Table of density of states near the Fermi level, elastic constant C12 and basal-plane product of resistivity and mean free path for crystals that contain silver

For 9 crystals that contain silver, the table gives the density of states near the Fermi level, elastic constant C12 and basal-plane product of resistivity and mean free path as we calculate them with r2SCAN, using the unnamed plane-wave code.

| crystal | structure | DOS within 0.2 eV of the Fermi level (states/eV per atom) | C12 (GPa) | basal-plane product of resistivity and mean free path (×10⁻¹⁶ Ω m²) |
|---|---|---|---|---|
| NiAgIr2 | P4/mmm | 1.351 | 214.2 | 5.12 |
| Ag2RhIr | P3m1 | 0.857 | 139.6 | 6.67 |
| TiAgIr2 | P4/mmm | 0.778 | 175.7 | 8.98 |
| TiAl2Ag | I-4m2 | 0.724 | 94.6 | 11.48 |
| Cu2AgIr | I-4m2 | 0.597 | 204.6 | 13.97 |
| NiAgSn2 | P-3m1 | 0.392 | 69.8 | 9.63 |
| AlAg | NiAs type | 0.310 | 93.1 | 9.98 |
| Ag2AuSn | P-6m2 | 0.275 | 80.9 | 8.55 |
| YAg2B2C | I4/mmm | 0.244 | 127.2 | 14.70 |

The elastic constant C12 is highest for NiAgIr2, at 214.2 GPa, and lowest for NiAgSn2, at 69.8 GPa. In most cases, a higher elastic constant C12 goes with a higher density of states near the Fermi level. YAg2B2C and NiAgSn2 go against this tendency. The elastic constant C12 of YAg2B2C is higher (127.2 GPa against 69.8 GPa), yet its density of states near the Fermi level is lower (0.244 states/eV per atom against 0.392 states/eV per atom). For the remaining crystals the mean elastic constant C12 is 93.1 GPa, while for the 4 that contain iridium it is 183.5 GPa.